# Calculated density and volume per atom for crystals of space group Pmma

Below are density and volume per atom of 14 crystals of space group Pmma. None of the values is measured. They were computed in Quantum ESPRESSO 7.5 with PBEsol. Mean atomic mass comes from the chemical formula, not from the calculations.

```
crystal,mean atomic mass (u),density (g/cm³),volume per atom (Å³)
AgHgTeI,140.7,6.893,33.907
SnPbTe2,145.3,7.394,32.627
InAu3Se2,143.9,8.838,27.046
InAu3S2,128.3,8.045,26.484
Ba2SO,80.7,5.285,25.348
MgAl,25.6,2.258,18.861
InAu3O2,123.0,11.003,18.556
TaNbP2,84.0,8.879,15.700
RhW,143.4,16.488,14.440
TiNbSi4,42.2,4.902,14.290
HfTiO4,48.4,6.366,12.623
ZrHfN2,74.4,10.673,11.580
ZrNbN2,53.0,7.955,11.070
TiMoN2,43.0,7.414,9.622
```

Sorting by volume per atom roughly sorts by mean atomic mass too. The crystals with a larger volume per atom mostly show a higher mean atomic mass. MgAl goes against this trend. Its volume per atom is larger than that of ZrHfN2, 18.861 Å³ against 11.580 Å³. Yet its mean atomic mass is lower, 25.6 u against 74.4 u. RhW and TiNbSi4 have nearly the same volume per atom: 14.440 Å³ and 14.290 Å³. Their mean atomic masses differ clearly: 143.4 u and 42.2 u. One element steps down its group in the series InAu3O2 18.556 Å³, InAu3S2 26.484 Å³, InAu3Se2 27.046 Å³. Each step raises the volume per atom. AgHgTeI has the largest volume per atom in the table: 33.907 Å³. TiMoN2 has the smallest: 9.622 Å³.